# Distance to the site's neighbours and change in volume per atom of point defects in crystals that contain selenium from calculation

The distance to the site's neighbours and change in volume per atom in this table belong to 15 point defects in crystals that contain selenium and result from calculations with SevenNet-0 in SevenNet.

```
crystal,crystal structure,defect,mean distance to neighbours (Å),change in volume (%)
Sr2SeS,P4/nmm,25% Sb,3.22,3.646
Sr4Se3S,R-3m,"P-doped, cell of 32 atoms",3.07,0.657
SnPb4Se5,R-3m,"As-doped, cell of 40 atoms",3.04,-0.265
Cd3Hg3SeS5,P3m1,6.67% Bi,2.81,2.086
PbSe2,I4/mcm,6.25% V,2.71,-2.147
ZnHgTeSe,P3m1,"Sb-doped, cell of 36 atoms",2.71,-0.223
BaCd2SeC,P3m1,"As-doped, −1% biaxial strain in the (0001) plane, cell of 30 atoms",2.66,-0.630
Zn5Se2S3,R3m,"Br-doped, cell of 30 atoms",2.65,1.892
AlCuSe2,I-42d,10% Ag,2.62,1.374
ZnCd4Se5,I-4m2,20% P,2.55,-1.061
ZnCdTeSe,R3m,"Cu-doped, cell of 28 atoms",2.51,-2.269
InCuSe2,I-42d,"As-doped, cell of 32 atoms",2.48,-0.249
Cr2Se3,R-3,25% Co,2.47,-6.892
ZnCd2TeSeS,Pmm2,"N-doped, cell of 24 atoms",2.11,-3.989
BaAl2Se2S2,Cccm,"O-doped, cell of 28 atoms",1.78,-1.863
```

The change in volume per atom is largest for Sr2SeS with 25% Sb, at 3.646 %, and smallest for Cr2Se3 with 25% Co, at -6.892 %. Sort the table by change in volume per atom, and the distance to the site's neighbours mostly increases along with it. Compare Br-doped Zn5Se2S3 and As-doped SnPb4Se5: the change in volume per atom is 1.892 % for Br-doped Zn5Se2S3 and -0.265 % for As-doped SnPb4Se5, while the distance to the site's neighbours is 2.65 Å and 3.04 Å. So Br-doped Zn5Se2S3 has the larger change in volume per atom but a smaller distance to the site's neighbours. Compare As-doped InCuSe2 and PbSe2 with 6.25% V as well. Of the two, As-doped InCuSe2 shows the larger change in volume per atom, -0.249 % against -2.147 %, and still its distance to the site's neighbours of 2.48 Å is smaller than the 2.71 Å of PbSe2 with 6.25% V.